The following table holds calculated maximum zone-centre phonon frequency without LO shift, refractive index and band gap for 6 crystals of space group Cm that contain nitrogen. The calculations used r2SCAN and were run in the unnamed code.

```
crystal,"max. phonon at Γ, no LO shift (cm⁻¹)",long-wavelength refractive index,band gap (eV)
AlGa4InN6,708.2,2.339,2.113
InAlN2,713.8,2.359,1.619
Sc3AlGaN5,720.5,2.833,1.065
YAlGa4N6,751.8,2.336,2.598
Sc3AlBN5,1173.8,2.710,1.132
CuAg2C3S3N3,2203.4,1.934,2.378
```

In most cases, where the band gap is larger, the refractive index is lower. The tendency does not hold for YAlGa4N6 and CuAg2C3S3N3. Although YAlGa4N6 has a larger band gap (2.598 eV, compared with 2.378 eV), its refractive index is higher: 2.336 against 1.934. No crystal here exceeds YAlGa4N6 in band gap, and none falls below Sc3AlGaN5.